**Volume per atom, band gap and density of crystals of space group P2_1/c**

Each row gives volume per atom, band gap and density for one of 9 crystals of space group P2_1/c. The values come from rev-vdW-DF2 calculations in CP2K 2026.2.

```
crystal  volume per atom (Å³)  band gap (eV)  density (g/cm³)
PdPtTe4                25.543            0.0             8.80
PdPtSe4                22.576            0.0             7.57
PdPtS4                 19.746            0.3             6.02
FeAsS                  14.489            0.7             6.22
OsAsS                  16.673            1.2             9.87
TiGeO4                 10.228            1.4             4.99
ZrHfO4                 12.619            3.6             7.32
H3CCl                  12.669            5.3             1.32
GeH3F                  12.988            5.4             2.42
```

For PdPtTe4 the volume per atom is 25.543 Å³, the largest value here. For TiGeO4 it is 10.228 Å³, the smallest value. Where the band gap is larger, the volume per atom is mostly smaller. The tendency does not hold for GeH3F and TiGeO4. Here GeH3F has the larger band gap, 5.4 eV against 1.4 eV, but a larger volume per atom, 12.988 Å³ against 10.228 Å³. Of the crystals listed, 3 contain palladium. Their mean volume per atom is 22.622 Å³, against 13.278 Å³ for the others.